### Exercise: maximum gap near the Fermi level and change in volume per atom of point defects in crystals that contain oxygen

The maximum gap near the Fermi level and change in volume per atom of 11 point defects in crystals that contain oxygen are given below. These values come from calculations with PBE in VASP 6.6.1.

| crystal | crystal structure | defect | max. gap near the Fermi level (eV) | change in volume (%) |
|---|---|---|---|---|
| Cu2O | Pn-3m | 12.5% Mg | 0.5 | 4.000 |
| Al2SnPbO6 | R3 | 16.7% P | 0.7 | 16.156 |
| WO3 | P6/mmm | 16.7% Ta | 0.7 | 1.542 |
| HfAl2CdO6 | P-3m1 | Ag-doped, cell of 40 atoms | 0.8 | -0.172 |
| Ag2PbO2 | C2/c | 12.5% Mg | 1.4 | -0.137 |
| MgZnO2 | P-4m2 | Ga-doped, cell of 32 atoms | 1.7 | 0.834 |
| MgZn2O3 | Cm | Li-doped, cell of 36 atoms | 1.8 | -0.805 |
| SiGe3O8 | C2/m | 11.1% Ga | 2.0 | 0.814 |
| LaLuTa2O8 | C2 | Nb-doped, cell of 24 atoms | 3.7 | 0.036 |
| La2AlGaO6 | R-3 | Ca-doped, cell of 30 atoms | 4.5 | -0.745 |
| SiO2 | C2/c | B-doped, cell of 24 atoms | 5.4 | -3.467 |

Next we compare the change in volume per atom with the maximum gap near the Fermi level. Crystals with a larger change in volume per atom mostly have a smaller maximum gap near the Fermi level. SiGe3O8 with 11.1% Ga and Ag-doped HfAl2CdO6 run against this tendency. Although SiGe3O8 with 11.1% Ga has the larger change in volume per atom (0.814 %, compared with -0.172 % for Ag-doped HfAl2CdO6), its maximum gap near the Fermi level of 2.0 eV is larger than the 0.8 eV of Ag-doped HfAl2CdO6. Of the crystals in the table, 3 contain aluminium. Their average change in volume per atom is 5.080 %. For the remaining crystals the average is 0.352 %. Look at the column for the change in volume per atom. Its largest entry, 16.156 %, is that of Al2SnPbO6 with 16.7% P. Its smallest entry, -3.467 %, is that of B-doped SiO2.